# Results for crystals of space group Fm-3m: elastic constant C12, band gap, elastic constant C11 and mean nearest-neighbour distance

The table lists the elastic constant C12, band gap, elastic constant C11 and mean nearest-neighbour distance of 11 crystals of space group Fm-3m. All values were calculated with PBEsol in GPAW. Measured band gaps are usually larger than those from PBEsol.

```
crystal     C12 (GPa)  band gap (eV)  C11 (GPa)  mean nearest-neighbour distance (Å)
Hg3Bi              59           0.00         42                               3.1937
Li3Bi              25           0.41         42                               2.8901
Cs2TeCl6            8           2.56         18                               2.7934
Li3Ag              28           0.00         30                               2.7717
Cs2NaScCl6         12           3.95         45                               2.7388
HfTiBr6            10           0.00         92                               2.5882
GaFe3             190           0.00        223                               2.4670
HfTiCl6             9           0.00        118                               2.4341
Sr2SnPbO6          70           0.00        276                               2.2144
K2NaRhF6           18           1.89        104                               2.2006
SrCaTi2O6         103           1.87        360                               2.0977
```

Crystals with a larger mean nearest-neighbour distance mostly have a lower elastic constant C11. Hg3Bi does not fit this pattern when set beside Cs2TeCl6. Its mean nearest-neighbour distance is larger, 3.1937 Å against 2.7934 Å. Its elastic constant C11 is higher, 42 GPa against 18 GPa. A further exception involves GaFe3 and K2NaRhF6. The mean nearest-neighbour distance is 2.4670 Å for GaFe3 and 2.2006 Å for K2NaRhF6. So GaFe3 has the larger mean nearest-neighbour distance. Its elastic constant C11 of 223 GPa is nevertheless higher than the 104 GPa of K2NaRhF6. Compare Sr2SnPbO6 with K2NaRhF6. Their mean nearest-neighbour distances nearly match, 2.2144 Å against 2.2006 Å. Their elastic constants C11, 276 GPa and 104 GPa, are clearly apart.